For 10 point defects in crystals that contain tungsten, the density of states near the Fermi level, maximum shift of a host atom and defect formation energy were calculated with PBEsol in the unnamed plane-wave code, and the results are collected in the following table.

```
crystal,crystal structure,defect,DOS within 0.4 eV of the Fermi level (states/eV per atom),max. shift of a host atom (Å),defect formation energy (eV)
TaW7N8,Pm,"W vacancy (site 2 of 7), cell of 31 atoms",0.392,0.14,-2.1
TaWMoP3,P3m1,"Ta-on-Mo antisite, cell of 24 atoms",0.380,0.03,-0.5
WMoB,P3m1,"B interstitial, cell of 28 atoms",0.415,0.08,0.0
W4Si5Ge3,Amm2,"Si vacancy (next to 1 Ge, 4 Si and 5 W), cell of 23 atoms",0.330,0.19,2.7
TiW,P2_1/m,"Ti vacancy, cell of 31 atoms",1.216,0.25,3.0
Nb4WCN4,P3m1,"N vacancy (site 3 of 4), cell of 39 atoms",0.328,0.05,3.7
NbW3,P4/mmm,"W vacancy (next to 8 W), cell of 31 atoms",0.572,0.02,4.9
NbWSe2S2,–,"W vacancy, sheet, cell of 35 atoms",0.520,0.28,5.1
WP2,C2/m,"W interstitial, cell of 37 atoms",0.368,0.41,5.5
SrW2O6,C2/m,"O vacancy (site 1 of 2), cell of 26 atoms",0.124,0.16,5.5
```

For these crystals, knowledge of the defect formation energy gives no clear indication of the density of states near the Fermi level.

All defects are taken to be neutral. Their energies are given for atoms exchanged with the pure elements.